This table gives calculated values of minimum direct gap and electron affinity for 13 films that contain tellurium. The calculations were done with revPBE in GPAW 26.7.0. Note for beginners: the structures were not relaxed with the same method. That step was done beforehand with PBE.

<table>
<tr><th>crystal</th><th>crystal structure</th><th>film</th><th>minimum direct gap (eV)</th><th>electron affinity (eV)</th></tr>
<tr><td>BeTe(10-10)</td><td>wurtzite</td><td>13.8 Å</td><td>3.1</td><td>2.08</td></tr>
<tr><td>Mg2Zn8Te5S5(11-20)</td><td>–</td><td>8 Å, Te at the surface</td><td>2.4</td><td>3.13</td></tr>
<tr><td>Zn6Cd2TeS7(11-20)</td><td>–</td><td>8 Å, Te at the surface</td><td>2.3</td><td>3.57</td></tr>
<tr><td>AlCuTe2(110)</td><td>I-42d</td><td>4.3 Å</td><td>2.0</td><td>3.25</td></tr>
<tr><td>ZnCdTe2(11-20)</td><td>R3m</td><td>9.0 Å</td><td>1.7</td><td>3.55</td></tr>
<tr><td>CdTe(110)</td><td>zinc blende</td><td>7.0 Å</td><td>1.6</td><td>3.56</td></tr>
<tr><td>SnPb4Te4Se(100)</td><td>Imm2</td><td>4.6 Å</td><td>1.1</td><td>3.24</td></tr>
<tr><td>PbTe(110)</td><td>rock salt</td><td>9.3 Å</td><td>1.1</td><td>3.70</td></tr>
<tr><td>Ge2TeS(010)</td><td>Cm</td><td>12.1 Å</td><td>1.1</td><td>3.79</td></tr>
<tr><td>Sb4Te5Se(010)</td><td>C2/m</td><td>8.5 Å</td><td>1.0</td><td>3.73</td></tr>
<tr><td>Hg2TeSe(11-20)</td><td>P3m1</td><td>9.1 Å</td><td>0.8</td><td>4.42</td></tr>
<tr><td>Pb5Te2Se3(100)</td><td>C2/m</td><td>19.4 Å</td><td>0.6</td><td>3.74</td></tr>
<tr><td>Hg5Te3Se2(100)</td><td>C2</td><td>15.4 Å</td><td>0.5</td><td>4.75</td></tr>
</table>

There is a tendency here: the larger the electron affinity, the smaller the minimum direct gap. It does not hold for every pair. Compared with SnPb4Te4Se(100), Zn6Cd2TeS7(11-20) has the larger electron affinity (3.57 eV against 3.24 eV), yet its minimum direct gap of 2.3 eV is larger than the 1.1 eV of SnPb4Te4Se(100). Of the crystals in the table, Hg5Te3Se2(100) has the largest electron affinity, at 4.75 eV, and BeTe(10-10) has the smallest, at 2.08 eV. Averaged over the 5 crystals that contain selenium, the electron affinity is 3.98 eV, compared with 3.33 eV for the remaining crystals.